### Elastic constant C11, elastic constant C13 and lattice parameter a of crystals of space group P6_3mc

We calculated the elastic constant C11, elastic constant C13 and lattice parameter a of 13 crystals of space group P6_3mc. The method was PBE+D3(BJ). The calculations ran in the unnamed code. The column with the mean atomic mass needs no calculation. The formula determines it.

| crystal | C11 (GPa) | mean atomic mass (u) | C13 (GPa) | a (Å) |
|---|---|---|---|---|
| ReSeS | 144 | 99.08 | 36.6 | 3.14 |
| ReTeS | 144 | 115.29 | 34.3 | 3.24 |
| MoTeS | 181 | 85.20 | 15.5 | 3.32 |
| WTeS | 197 | 114.50 | 14.9 | 3.32 |
| WPI | 186 | 113.90 | 23.0 | 3.34 |
| MoPI | 175 | 84.61 | 20.2 | 3.34 |
| GaS | 111 | 50.89 | 10.2 | 3.59 |
| HfTeS | 85 | 112.72 | 14.0 | 3.67 |
| GaInS2 | 88 | 62.17 | 11.1 | 3.72 |
| GaSe | 93 | 74.35 | 10.3 | 3.77 |
| GaInSe2 | 74 | 85.62 | 10.6 | 3.89 |
| GaTe | 73 | 98.66 | 10.3 | 4.08 |
| GaInTe2 | 59 | 109.94 | 10.2 | 4.19 |

Crystals with a higher elastic constant C13 mostly have a smaller lattice parameter a. Compare GaInSe2 with GaS. GaInSe2 has an elastic constant C13 of 10.6 GPa, GaS one of 10.2 GPa. Still, GaInSe2 has a larger lattice parameter a, with 3.89 Å against 3.59 Å. Take the 6 crystals that contain gallium. Their elastic constants C13 average 10.4 GPa. The remaining crystals average 22.6 GPa.